Using GPAW 26.7.0, the formation energy, density and volume per atom of the 6 crystals that contain oxygen collected in this table were computed with PBEsol.

| crystal | structure | formation energy (eV/atom) | density (g/cm³) | volume per atom (Å³) |
|---|---|---|---|---|
| TiNb2VO8 | Pmmm | -2.67 | 5.22 | 10.94 |
| WMo2TeO12 | Cm | -1.74 | 5.26 | 13.73 |
| CrW2MoO12 | Pmm2 | -1.95 | 5.39 | 13.62 |
| TeO2 | P2_12_12_1 | -1.11 | 5.89 | 14.99 |
| Ba3Ti2SnO9 | Cmmm | -2.89 | 6.52 | 13.08 |
| SrHfO3 | Pnma | -3.42 | 7.69 | 13.56 |

The lowest formation energy is found for SrHfO3 (-3.42 eV/atom), the highest formation energy for TeO2 (-1.11 eV/atom). There is a general tendency for the formation energy to be higher where the volume per atom is larger. An exception is SrHfO3: its volume per atom (13.56 Å³) is larger than that of TiNb2VO8 (10.94 Å³), yet its formation energy, -3.42 eV/atom, is lower than that of TiNb2VO8 (-2.67 eV/atom).